Point defects in crystals that contain zinc: calculated maximum atomic spin moment, change in volume per atom, distance to the site's neighbours and maximum gap near the Fermi level

In a series of unnamed-code calculations with PBEsol, the maximum atomic spin moment, change in volume per atom, distance to the site's neighbours and maximum gap near the Fermi level were determined for 6 point defects in crystals that contain zinc, and the table summarizes the outcome.

| crystal | crystal structure | defect | max. spin moment of an atom (μB) | change in volume (%) | mean distance to neighbours (Å) | max. gap near the Fermi level (eV) |
|---|---|---|---|---|---|---|
| InGaZnO4 | R3m | Na-doped, cell of 49 atoms | 0.15 | 0.2 | 2.3667 | 1.5 |
| TiZnO3 | R3c | V-doped, cell of 40 atoms | 0.76 | -0.5 | 1.8384 | 2.0 |
| ZnTe | wurtzite | 5.56% Fe | 3.15 | -0.2 | 2.5817 | 0.4 |
| ZnS | P6_3mc | Ni-doped, cell of 36 atoms | 1.17 | -0.8 | 2.2315 | 1.1 |
| ZnWO4 | P2/c | 12.5% N | 0.53 | 1.0 | 2.0291 | 1.7 |
| MgZnO2 | R-3m | 6.25% Au, −1.5% biaxial strain in the (0001) plane | 0.47 | 0.9 | 2.2574 | 1.0 |

A general tendency emerges from the data, in that a smaller distance to the site's neighbours is usually found in crystals with a larger maximum gap near the Fermi level. One pair that departs from this trend is Na-doped InGaZnO4 and Ni-doped ZnS. Although the maximum gap near the Fermi level of Na-doped InGaZnO4 is larger (1.5 eV compared with 1.1 eV), its distance to the site's neighbours of 2.3667 Å is larger than the 2.2315 Å found for Ni-doped ZnS. The maximum gap near the Fermi level of V-doped TiZnO3, 2.0 eV, is the largest in the set, whereas that of ZnTe with 5.56% Fe, 0.4 eV, is the smallest.